## Point defects in crystals that contain selenium: distance to the site's neighbours and maximum gap near the Fermi level

For 16 point defects in crystals that contain selenium, the table reports the distance to the site's neighbours and maximum gap near the Fermi level. These are calculated values: GPAW was used with PBE throughout.

\begin{tabular}{lrrrr}
\hline
crystal & crystal structure & defect & mean distance to neighbours (Å) & max. gap near the Fermi level (eV) \\
\hline
PbSe & rock salt & Sb-doped, cell of 32 atoms & 2.996 & 0.311 \\
MgCd6Te6Se & Cm & 8.33\% In & 2.877 & 0.462 \\
Al2TeSe & – & Hg-doped, sheet, cell of 36 atoms & 2.848 & 1.364 \\
Cd2SeS & P-4m2 & Cl-doped, cell of 32 atoms & 2.847 & 0.682 \\
GeSnSe4 & – & 25\% In, sheet & 2.780 & 0.406 \\
In2SeS & – & Cl-doped, sheet, cell of 36 atoms & 2.732 & 1.344 \\
Zn2SeS & P3m1 & 16.7\% Cl & 2.687 & 0.405 \\
Ga2TeSe & – & 11.1\% Sb, sheet & 2.677 & 0.981 \\
GaInSeS & – & As-doped, sheet, cell of 36 atoms & 2.645 & 1.044 \\
Zn2Cd2SeS3 & Pm & 25\% In & 2.641 & 0.719 \\
NaCuSe & Cmme & 25\% Sb, +0.8\% biaxial strain in the (110) plane & 2.605 & 0.217 \\
Zn2Cd4Te3Se3 & Cm & 25\% Al & 2.586 & 0.367 \\
Mo2TeSeS2 & – & 16.7\% As, sheet & 2.581 & 1.152 \\
ZnCd5Se5S & Pm & 10\% Al & 2.468 & 0.551 \\
Na3PSe4 & P-42\_1c & Ge-doped, cell of 32 atoms & 2.387 & 1.175 \\
ZnCdSeS & R3m & Al-doped, cell of 28 atoms & 2.385 & 0.542 \\
\hline
\end{tabular}

- Knowing the distance to the site's neighbours of a crystal in this set does not tell you much about its maximum gap near the Fermi level.
- The distance to the site's neighbours hardly separates NaCuSe with 25% Sb (2.605 Å) from Mo2TeSeS2 with 16.7% As (2.581 Å), whereas the maximum gap near the Fermi level does: 0.217 eV for NaCuSe with 25% Sb and 1.152 eV for Mo2TeSeS2 with 16.7% As.
- Of all crystals in the table, Sb-doped PbSe has the largest distance to the site's neighbours (2.996 Å) and Al-doped ZnCdSeS the smallest (2.385 Å).
- If the table is split into the 5 crystals that contain zinc and the rest, the mean distance to the site's neighbours is 2.553 Å for the first group and 2.725 Å for the second.